The density of states near the Fermi level, distance to the site's neighbours and change in volume per atom of point defects in crystals that contain arsenic, as calculated

For 11 point defects in crystals that contain arsenic, I calculated the density of states near the Fermi level, distance to the site's neighbours and change in volume per atom with PBE in CP2K, and the results are in the table below.

```
crystal     crystal structure                                           defect  DOS within 0.4 eV of the Fermi level (states/eV per atom)  mean distance to neighbours (Å)  change in volume (%)
Ga2AsN                    R3m                                         14.3% Te                                                      0.146                             2.62                 3.076
SrNi2As2               I4/mmm     10% P, +3% biaxial strain in the (001) plane                                                      0.595                             2.23                -0.985
SrNiAgAs2               I-4m2     25% P, +2% biaxial strain in the (001) plane                                                      0.426                             2.41                -2.515
BaRu2As2               I4/mmm                                           10% Si                                                      0.417                             2.35                -0.569
NaFeAs                 P4/nmm                       Co-doped, cell of 24 atoms                                                      0.577                             2.37                -0.117
Sn4As3P                 Pm-3m                        S-doped, cell of 32 atoms                                                      0.378                             2.97                 0.515
Ta2AsP                   Imm2  11.1% Si, −1% biaxial strain in the (001) plane                                                      0.222                             2.57                 0.116
PtAs                NiAs type                                           25% Ge                                                      0.464                             2.64                -0.868
TaNb3As2P2               Pmm2                                         12.5% Si                                                      0.304                             2.59                -0.241
CdPd5As                P4/mmm                                           20% Zn                                                      0.356                             2.86                -0.082
NiAsSe                  P2_13                        P-doped, cell of 24 atoms                                                      0.495                             2.37                -1.622
```

Where the change in volume per atom is larger, the density of states near the Fermi level tends to be lower. Compare Co-doped NaFeAs with SrNiAgAs2 with 25% P. The change in volume per atom of Co-doped NaFeAs is larger (-0.117 % against -2.515 %), and still its density of states near the Fermi level of 0.577 states/eV per atom is higher than that of SrNiAgAs2 with 25% P, which is 0.426 states/eV per atom.

Another case is S-doped Sn4As3P, which has a larger change in volume per atom than TaNb3As2P2 with 12.5% Si (0.515 % vs. -0.241 %) and still ends up with a higher density of states near the Fermi level: 0.378 states/eV per atom, compared with 0.304 states/eV per atom for TaNb3As2P2 with 12.5% Si. A mean density of states near the Fermi level of 0.505 states/eV per atom holds for the 3 crystals that contain nickel, compared with 0.358 states/eV per atom for the others.